### Computed band gaps for a set of crystals of two elements

Calculations with HSE06+D3(BJ) in the unnamed code gave the band gaps of the 10 crystals of two elements shown below. Unlike the other columns, the mean atomic mass requires no calculation, only the formula.

| crystal | structure | mean atomic mass (u) | band gap (eV) |
|---|---|---|---|
| InN | zinc blende | 64.41 | 0.59 |
| InN | wurtzite | 64.41 | 0.81 |
| K2Te | antifluorite | 68.60 | 3.14 |
| Na2S | antifluorite | 26.01 | 3.79 |
| LiI | rock salt | 66.92 | 5.32 |
| HfO2 | fluorite | 70.16 | 5.47 |
| NaBr | rock salt | 51.45 | 5.62 |
| PbF2 | fluorite | 81.73 | 5.72 |
| SrF2 | fluorite | 41.87 | 9.13 |
| BeO | wurtzite | 12.51 | 9.89 |

- At the two ends of the range in band gap stand BeO, with 9.89 eV, and InN (zinc blende), with 0.59 eV.
- Within this set, the mean atomic mass does not follow the band gap in any recognizable way.
- NaBr and PbF2 have nearly the same band gap, 5.62 eV and 5.72 eV, but clearly different mean atomic masses, 51.45 u and 81.73 u.